I ran PBEsol calculations in ABINIT for 6 crystals that contain aluminium, and the table gives the band gap and transverse speed of sound that came out of them.

| crystal | structure | band gap (eV) | transverse speed of sound (km/s) |
|---|---|---|---|
| ScAlN2 | R-3m | 0.69 | 6.20 |
| Li2ZnAl | F-43m | 0.00 | 3.66 |
| AlGa2N3 | P-3m1 | 1.57 | 5.17 |
| AlCo | CsCl type | 0.00 | 4.32 |
| AlN | zinc blende | 3.19 | 6.08 |
| ScAlGa2N4 | Cmmm | 0.38 | 5.13 |

On the whole, the band gap is larger where the transverse speed of sound is higher, though not in every case. ScAlN2 and AlGa2N3 go against this: with 6.20 km/s against 5.17 km/s, ScAlN2 has the higher transverse speed of sound, while its band gap (0.69 eV) is smaller than that of AlGa2N3 (1.57 eV).